### Band gap, ionisation energy and electron affinity of films that contain yttrium

Calculations with PBEsol in GPAW 26.7.0 provided the band gap, ionisation energy and electron affinity of the 9 films that contain yttrium in the table. The structures used in these calculations had previously been relaxed with PBE.

| crystal | crystal structure | film | band gap (eV) | ionisation energy (eV) | electron affinity (eV) |
|---|---|---|---|---|---|
| NaYF4(11-20) | R-3m | 7.9 Å | 6.15 | 7.71 | 1.558 |
| YTaO4(100) | I-4m2 | 4.0 Å | 4.31 | 7.05 | 2.745 |
| Y2Si2O7(110) | C2/m | 16.3 Å | 4.21 | 6.35 | 2.136 |
| Y2Si3N4O3(100) | P-42_1m | 3.8 Å | 2.58 | 5.08 | 2.500 |
| LiYNCl(11-20) | R3m | 7.0 Å | 2.03 | 3.71 | 1.681 |
| YScInN3(010) | – | 7 Å, Y at the surface | 1.15 | 3.98 | 2.834 |
| La2YSc3In3N9(010) | – | 7 Å, La at the surface | 1.14 | 3.43 | 2.287 |
| YN(110) | rock salt | 6.9 Å | 1.02 | 2.92 | 1.908 |
| YZnAsO(100) | P4/nmm | 7.9 Å | 0.95 | 3.70 | 2.753 |

A larger band gap is mostly accompanied by a higher ionisation energy in this table. LiYNCl(11-20) and YScInN3(010) do not follow this trend. LiYNCl(11-20) has the larger band gap (2.03 eV against 1.15 eV), but its ionisation energy is lower (3.71 eV against 3.98 eV).